### Single layers: calculated work function and maximum atomic spin moment

Using PBE in Quantum ESPRESSO, we computed the work function and maximum atomic spin moment of 11 single layers. The table summarizes what came out. Before these calculations, all structures had been relaxed with PBEsol.

```
crystal,work function (eV),max. spin moment of an atom (μB)
ReW2MoSe4S4,3.8,0.3
IrMoS4,4.8,0.6
NiO,4.8,0.7
TiVTe4,4.7,1.2
Cd2FeO6,7.8,2.1
TaCrS4,5.6,2.3
TaCrSe4,5.0,2.4
TaCrTe4,4.5,2.6
VCrCl6,5.8,2.7
CrPbTe3,4.8,2.9
CrGeTe3,4.5,3.0
```

No clear trend links maximum atomic spin moment to work function in this set of crystals. The maximum atomic spin moment spans a range from 0.3 μB for ReW2MoSe4S4 up to 3.0 μB for CrGeTe3. The mean maximum atomic spin moment is 2.6 μB among the 6 crystals that contain chromium and 1.0 μB among those that do not.